### Minimum direct gaps of crystals that contain selenium

We calculated the minimum direct gaps of 15 crystals that contain selenium with rSCAN. The calculations were run in GPAW. The results are in the table. The relaxation of the structures was done beforehand, with rev-vdW-DF2. The column with the mean atomic mass needs no calculation. The formula is enough to find it.

| crystal | minimum direct gap (eV) | mean atomic mass (u) |
|---|---|---|
| Mn2P2Se3S3 (Cm) | 1.509 | 50.49 |
| ZrSeS (P3m1) | 1.508 | 67.42 |
| GeSe (R3m) | 0.515 | 75.80 |
| ScGe2SbSe5 (P3m1) | 0.759 | 78.54 |
| SeBr (Aea2) | 1.533 | 79.44 |
| MoSe2 (P6_3/mmc) | 1.486 | 84.63 |
| Sn4Se7S (P3m1) | 1.069 | 88.31 |
| WMoSe4 (P-6m2) | 1.339 | 99.28 |
| MoTeSe (P-3m1) | 1.282 | 100.84 |
| PdPtSe4 (P2_1/c) | 0.609 | 102.90 |
| Ge2Sn2Te3Se (Pm) | 0.543 | 105.56 |
| W3MoSe8 (P-6m2) | 1.302 | 106.60 |
| WSe2 (P6_3/mmc) | 1.625 | 113.93 |
| Pb2SeS (R-3m) | 0.598 | 131.36 |
| W4Te5Se3 (P3m1) | 0.918 | 134.19 |

There is no clear trend between minimum direct gap and mean atomic mass in this set of crystals.